## Crystals with the antifluorite structure: lattice parameter a, elastic constant C11 and refractive index

For 9 crystals with the antifluorite structure, the table lists lattice parameter a, elastic constant C11 and refractive index as calculated at the PBE level in VASP.

```
crystal   a (Å)  C11 (GPa)  long-wavelength refractive index
Li2O     4.6265      204.1                               1.7
Na2O     5.5937      102.6                               1.8
Li2S     5.7122       84.1                               2.0
Li2Se    6.0049       67.1                               2.1
Li2Te    6.5148       47.0                               2.2
Na2S     6.5588       53.7                               1.9
K2S      7.4674       34.2                               1.8
K2Se     7.7521       29.1                               1.8
Rb2S     7.8351       29.2                               1.8
```

Where the lattice parameter a is larger, the elastic constant C11 tends to be lower. The tendency does not hold for Na2S and Li2Te. Although Na2S has the larger lattice parameter a, 6.5588 Å compared with 6.5148 Å, its elastic constant C11 of 53.7 GPa is higher than the 47.0 GPa of Li2Te. At the top end of elastic constant C11 is Li2O with 204.1 GPa. At the bottom end is K2Se with 29.1 GPa.